The table holds 11 crystals of three elements. It lists their volume per atom, density and formation energy. MACE 0.3.16 was used to compute these with MACE-MPA-0. The mean atomic mass is not a calculated result. It follows from the formula.

```
crystal   structure  volume per atom (Å³)  mean atomic mass (u)  density (g/cm³)  formation energy (eV/atom)
Al3InN4       Pm-3m                 9.868                  31.5              5.3                       −0.65
Co2Rh2Ru     I4/mmm                13.037                  85.0             10.8                        0.07
WPN3           Amm2                13.575                  51.4              6.3                       −0.20
LiFeAs       P4/nmm                14.351                  45.9              5.3                       −0.45
AgAu2Pt3         C2                16.655                 181.2             18.1                        0.04
LaNi2As2     P4/nmm                17.283                  81.2              7.8                       −0.87
Ga4As3P         R3m                22.913                  66.8              4.8                       −0.37
Zn3CdSe4        R3m                25.239                  78.1              5.1                       −0.69
HfSn3O8        P3m1                30.014                  55.2              3.1                       −1.91
AlIn3Sb4       Pmm2                34.390                 107.3              5.2                       −0.13
CsInI2        P-3m1                51.634                 125.4              4.0                       −1.11
```

Crystals with a higher formation energy mostly have a higher density as well. This is a tendency, not a strict rule. Ga4As3P and LaNi2As2 go against this tendency. Ga4As3P has the higher formation energy, −0.37 eV/atom against −0.87 eV/atom. Yet its density is lower, 4.8 g/cm³ against 7.8 g/cm³. Co2Rh2Ru has the highest formation energy in the table, at 0.07 eV/atom. HfSn3O8 has the lowest, at −1.91 eV/atom.